In the following table I have gathered the change in volume per atom and maximum gap near the Fermi level of 14 point defects in crystals that contain oxygen, which were obtained from PBEsol calculations carried out in VASP.

```
crystal    crystal structure                                                            defect  change in volume (%)  max. gap near the Fermi level (eV)
ZnN2O6                  Pa-3                                        Au-doped, cell of 36 atoms                   3.1                               1.500
Sc3InO6                   R3                                        Hg-doped, cell of 40 atoms                   0.8                               3.115
Si3SnO8                 Pmmm                                        Al-doped, cell of 36 atoms                   1.1                               3.105
TaBO4               I4_1/amd                                        Mo-doped, cell of 36 atoms                  -0.1                               1.759
Li2TiGeO5             P4/nmm                                        Ga-doped, cell of 36 atoms                   1.1                               3.728
SiO2                    C2/c                                        Ge-doped, cell of 36 atoms                   0.2                               5.287
InCuO2                  R-3m                                        Hg-doped, cell of 28 atoms                   1.6                               0.302
LaAlO3                  R-3c                                        Pd-doped, cell of 40 atoms                   2.6                               1.764
LaCO                    C2/m                                        As-doped, cell of 24 atoms                   3.1                               1.286
GeSn3O8                 Pmmm                                        Al-doped, cell of 24 atoms                  -2.9                               1.202
MgCuO2                P2_1/m                                        In-doped, cell of 32 atoms                   0.4                               0.623
MgZn2O3                   Cm                                        Cd-doped, cell of 36 atoms                   1.8                               1.264
Mg2Zn3O5                  Cm                                        Al-doped, cell of 30 atoms                   0.1                               1.598
ScTaO4                  Cmmm  N-doped, −3% biaxial strain in the (100) plane, cell of 24 atoms                   0.3                               1.924
```

In this table, the change in volume per atom and the maximum gap near the Fermi level do not seem to be related in any clear way.